Elastic constant C11, mean nearest-neighbour distance and Young's modulus of crystals of space group P-42m

The table below lists 9 crystals of space group P-42m with their elastic constant C11, mean nearest-neighbour distance and Young's modulus. All values were calculated with PET-MAD-S 1.6 in UPET.

```json
[
  {"crystal": "Li6WSnS8", "C11 (GPa)": 26.95, "mean nearest-neighbour distance (Å)": 2.3654, "Young's modulus (GPa)": 11.15},
  {"crystal": "Cu2AuAsTe4", "C11 (GPa)": 65.60, "mean nearest-neighbour distance (Å)": 2.5981, "Young's modulus (GPa)": 30.97},
  {"crystal": "Al4Sb2AsP", "C11 (GPa)": 89.93, "mean nearest-neighbour distance (Å)": 2.4951, "Young's modulus (GPa)": 86.39},
  {"crystal": "Ga4Sb2AsP", "C11 (GPa)": 91.25, "mean nearest-neighbour distance (Å)": 2.4835, "Young's modulus (GPa)": 90.36},
  {"crystal": "B4Sb2AsP", "C11 (GPa)": 229.77, "mean nearest-neighbour distance (Å)": 2.0865, "Young's modulus (GPa)": 247.54},
  {"crystal": "YAl2GaN4", "C11 (GPa)": 230.37, "mean nearest-neighbour distance (Å)": 1.9723, "Young's modulus (GPa)": 187.37},
  {"crystal": "YAlGa2N4", "C11 (GPa)": 230.82, "mean nearest-neighbour distance (Å)": 1.9758, "Young's modulus (GPa)": 182.59},
  {"crystal": "ScGa6InN8", "C11 (GPa)": 242.55, "mean nearest-neighbour distance (Å)": 1.9804, "Young's modulus (GPa)": 223.83},
  {"crystal": "ScAl5Ga2N8", "C11 (GPa)": 272.54, "mean nearest-neighbour distance (Å)": 1.9152, "Young's modulus (GPa)": 269.23}
]
```

In most cases, the crystal with the larger mean nearest-neighbour distance has the lower elastic constant C11. Al4Sb2AsP and Li6WSnS8 go against this tendency. With a mean nearest-neighbour distance of 2.4951 Å, Al4Sb2AsP is above Li6WSnS8 (2.3654 Å), while the elastic constant C11 of Al4Sb2AsP, 89.93 GPa, is higher than that of Li6WSnS8, 26.95 GPa. Along B4Sb2AsP 2.0865 Å, Al4Sb2AsP 2.4951 Å, Ga4Sb2AsP 2.4835 Å, where one element is replaced by the next one down its group, the mean nearest-neighbour distance does not follow a single direction.